Here are 12 films that contain antimony, each with its electron affinity and ionisation energy as calculated with r2SCAN in VASP. Before the calculations, each structure was relaxed with PBE.

```
crystal            crystal structure                     film  electron affinity (eV)  ionisation energy (eV)
SrSb2O6(11-20)                 P-31m                    5.4 Å                     4.2                    6.92
GaAlSb2(11-20)                  P3m1                    4.4 Å                     3.8                    5.44
PdSbS(001)                     P2_13                   12.5 Å                     4.9                    4.96
Al2In3Sb3As2(100)               Imm2                    6.7 Å                     4.6                    4.92
In5Sb4As(100)                  I-4m2                    9.3 Å                     4.0                    4.83
PdSbTe(001)                    P2_13                    6.6 Å                     4.7                    4.79
Sn2Sb2Se5(010)                    Cm                    8.9 Å                     4.6                    4.78
GaSb(110)                          –   9 Å, Sb at the surface                     4.0                    4.75
InSb(110)                zinc blende                   14.1 Å                     4.1                    4.74
Ga5Sb2As3(110)                     –  10 Å, Sb at the surface                     4.1                    4.68
GeSnSb2Te5(010)                   Cm                   12.4 Å                     4.1                    4.66
TlSbTe2(11-20)                  R-3m                   11.2 Å                     4.3                    4.45
```

Sorting by electron affinity leaves the ionisation energy scattered without a visible pattern. The range of ionisation energy runs from 4.45 eV for TlSbTe2(11-20) up to 6.92 eV for SrSb2O6(11-20).